The table below lists the bulk modulus, elastic constant C44 and longitudinal speed of sound of 13 crystals of four elements, all calculated with r2SCAN+rVV10 in the unnamed plane-wave code.

```
crystal     structure  bulk modulus (GPa)  C44 (GPa)  longitudinal speed of sound (km/s)
RbPb2AsBr2      P-6m2                  32       20.8                                 2.8
Pb3TeSeS         P3m1                  52       47.1                                 3.4
ZnHgSeS          P3m1                  64       15.8                                 3.7
HfTiPb2O6        P4mm                 134       39.7                                 4.8
ZrTiPb2O6        P4mm                 123       37.9                                 4.9
Ba2TiPbO6        P4mm                 133       82.5                                 5.8
Sr2CuTeO6        I4/m                 139       47.3                                 5.9
Sr2HfPbO6       Fm-3m                 157       68.7                                 5.9
Li2MnCoP2       P-4m2                  86       37.7                                 6.3
MgZnSn2O6          R3                 169       57.1                                 6.5
Sr2HfGeO6       Fm-3m                 193      114.3                                 7.0
YAlInN3          P3m1                 199      100.3                                 7.2
ScAlIn2O6       P-6m2                 190       88.3                                 7.2
```

In terms of elastic constant C44, ZnHgSeS sits at the low end with 15.8 GPa and Sr2HfGeO6 at the high end with 114.3 GPa. There is a rough trend that the bulk modulus is higher where the elastic constant C44 is higher. Pb3TeSeS and ZrTiPb2O6 do not follow this. The elastic constant C44 of Pb3TeSeS is higher (47.1 GPa versus 37.9 GPa), but its bulk modulus of 52 GPa is lower than the 123 GPa of ZrTiPb2O6.

Whether all of these crystals can be made is not something these calculations show, and a few of them exist only on paper.